The table below gives the minimum direct gap and mean nearest-neighbour distance of 14 crystals that contain phosphorus. I calculated all values with PBE+D3(BJ) in CP2K.

```
crystal    structure  minimum direct gap (eV)  mean nearest-neighbour distance (Å)
CaCd2P2        P-3m1                    0.921                               2.6893
SrZn2P2        P-3m1                    0.942                               2.5561
GaInAsP          R3m                    0.270                               2.4840
GaIn2AsP2       P3m1                    0.321                               2.4796
Al4Sb2AsP         Cm                    0.450                               2.4697
AlIn2P3        I-4m2                    1.280                               2.4639
Ga4As3P           Cm                    0.621                               2.4111
Ga3SbP2         Imm2                    0.570                               2.4097
AlP         wurtzite                    2.459                               2.3564
AlPS4          P-42c                    2.659                               2.1017
AlB4P5            Cm                    0.627                               1.9974
BP          wurtzite                    2.798                               1.9449
AlPO4         P3_221                    5.880                               1.5780
CsPH2O4         P2_1                    5.303                               1.4685
```

Among these crystals, the minimum direct gap reaches its maximum of 5.880 eV for AlPO4 and its minimum of 0.270 eV for GaInAsP. The table shows a general trend of smaller mean nearest-neighbour distances in crystals with larger minimum direct gaps. CaCd2P2 does not fit this tendency: its minimum direct gap is larger than that of Al4Sb2AsP (0.921 eV against 0.450 eV), yet its mean nearest-neighbour distance is larger (2.6893 Å against 2.4697 Å). The 4 crystals that contain arsenic have a mean minimum direct gap of 0.415 eV, and the others one of 2.344 eV.